## Comparing Poisson's ratio and band gap in crystals that contain cadmium

Each row is one of 6 crystals that contain cadmium, with its Poisson's ratio and band gap as calculated with HSE06 in the unnamed code.

```
crystal      structure  Poisson's ratio  band gap (eV)
Mg3CdS4          P-43m           0.3455           3.77
CdBiO3              R3           0.3518           1.90
MgCd3S4          P-43m           0.3530           2.65
MgCdS2           P-4m2           0.3497           3.14
Cd2BiSbO6           R3           0.3460           2.87
CdS        zinc blende           0.3568           2.10
```

As a rough rule in this table, a larger band gap goes along with a lower Poisson's ratio, with some exceptions. Take MgCd3S4 and CdBiO3, though. The band gap of MgCd3S4 is larger, 2.65 eV to 1.90 eV, but its Poisson's ratio, at 0.3530, is higher than the 0.3518 of CdBiO3. If we look down the Poisson's ratio column, CdS has the highest Poisson's ratio, 0.3568, while Mg3CdS4 has the lowest Poisson's ratio, 0.3455.